### Table of volume per atom, bulk modulus and Young's modulus, crystals that contain bismuth

For 8 crystals that contain bismuth, the volume per atom, bulk modulus and Young's modulus were calculated in VASP with PBEsol. The results are tabulated here.

| crystal | structure | volume per atom (Å³) | bulk modulus (GPa) | Young's modulus (GPa) |
|---|---|---|---|---|
| GaBiSO6 | P312 | 11.275 | 164.9 | 188 |
| Sc3BiO6 | R3 | 12.529 | 157.0 | 179 |
| YRuBi | half-Heusler | 23.680 | 100.9 | 98 |
| Y4BiAs3 | Pm-3m | 25.460 | 75.3 | 119 |
| Tl2BiSbSe4 | C2/m | 28.125 | 43.6 | 60 |
| In4BiP3 | P-43m | 28.188 | 55.6 | 66 |
| Bi3SbTe4Se2 | Cm | 31.412 | 33.1 | 52 |
| Bi4Te2Se | R-3m | 32.296 | 41.4 | 58 |

A higher Young's modulus mostly goes with a higher bulk modulus in this table. One case against the trend: for Y4BiAs3 the Young's modulus is 119 GPa and the bulk modulus is 75.3 GPa, for YRuBi the Young's modulus is 98 GPa and the bulk modulus is 100.9 GPa. The higher Young's modulus here comes with the lower bulk modulus.